# Crystals of three elements: Fermi velocities

We calculated the Fermi velocities of 11 crystals of three elements with revTPSS, using VASP, and the results are listed below. The geometries come from an earlier relaxation with r2SCAN. The mean atomic mass in the table is not a calculated result. It follows directly from the formula.

| crystal | mean Fermi velocity (×10⁵ m/s) | mean atomic mass (u) |
|---|---|---|
| AlCuO2 (P3m1) | 1.1 | 30.63 |
| MgCuO2 (R3m) | 1.9 | 29.96 |
| V2SiC (R-3m) | 2.8 | 35.49 |
| NiPtRu2 (Pmmm) | 3.0 | 113.98 |
| CuInS2 (R-3m) | 3.5 | 60.62 |
| Nb2SiC (R-3m) | 4.5 | 56.48 |
| Al2CuRh (P4mm) | 4.9 | 55.10 |
| Ta2SiC (R-3m) | 5.2 | 100.50 |
| HgPbTe2 (R-3m) | 6.1 | 165.75 |
| Pd2SiGe (P4mm) | 7.3 | 78.39 |
| Ta2SiGe (Pmmm) | 8.2 | 115.65 |

If you compare pairs of crystals, the one with the higher Fermi velocity mostly also has the higher mean atomic mass. Not every pair follows this. For Al2CuRh the Fermi velocity is 4.9 ×10⁵ m/s and the mean atomic mass is 55.10 u. For NiPtRu2 they are 3.0 ×10⁵ m/s and 113.98 u. So the higher Fermi velocity here comes with the lower mean atomic mass. The series V2SiC 2.8 ×10⁵ m/s, Nb2SiC 4.5 ×10⁵ m/s, Ta2SiC 5.2 ×10⁵ m/s shows a steady rise in Fermi velocity as one element moves down its group.